Results for crystals that contain phosphorus: formation energy and volume per atom

All values in the table come from MACE-MPA-0 calculations in MACE, and they cover the formation energy and volume per atom of 11 crystals that contain phosphorus.

| crystal | structure | formation energy (eV/atom) | volume per atom (Å³) |
|---|---|---|---|
| Al2GaB3P3N3 | P31m | −0.57 | 11.93 |
| Ga2B3P5 | Imm2 | −0.19 | 14.61 |
| TaAsP4O10 | Pc | −1.84 | 15.13 |
| Al2SbP | R-3m | −0.14 | 19.50 |
| Al3CuP2S2 | P-4m2 | −0.70 | 19.86 |
| MgZr2P3Cl | P4/mmm | −1.03 | 20.36 |
| Al3InP4 | P-4m2 | −0.52 | 22.06 |
| Ga5SbAs4P2 | R3 | −0.24 | 23.76 |
| Al3Sb2AsP4 | R3m | −0.19 | 25.26 |
| GaIn6P7 | R3m | −0.24 | 25.93 |
| Cs2SiP2 | Ibam | −0.50 | 32.90 |

For these crystals, the volume per atom does not follow the formation energy in any obvious way. Al2SbP has the highest formation energy in the table, at −0.14 eV/atom, and TaAsP4O10 the lowest, at −1.84 eV/atom.